# Calculated effective electron mass and density of crystals that contain strontium

The following table gives calculated values of effective electron mass and density for 8 crystals that contain strontium. All values were obtained with r2SCAN in the unnamed plane-wave code.

\begin{tabular}{lrrr}
\hline
crystal & structure & electron mass (mₑ) & density (g/cm³) \\
\hline
SrAlGaGe2O8 & P3 & 0.426 & 3.9 \\
Sr4TeS3 & Pm-3m & 0.398 & 3.9 \\
Sr3GeSe & P3m1 & 0.211 & 3.9 \\
SrCaTi2O6 & Fm-3m & 0.588 & 4.5 \\
SrSnO3 & P6\_3mc & 0.376 & 5.1 \\
BaSr5O6 & P-62m & 0.735 & 5.3 \\
Sr2ZrHfO6 & I4/m & 0.669 & 6.5 \\
Sr2HfGeO6 & Fm-3m & 0.892 & 7.0 \\
\hline
\end{tabular}

The effective electron mass and the density rise together in most cases, though not in every pair of crystals. SrAlGaGe2O8 departs from this trend. Its effective electron mass is larger than that of SrSnO3 (0.426 mₑ against 0.376 mₑ), yet its density is lower (3.9 g/cm³ against 5.1 g/cm³).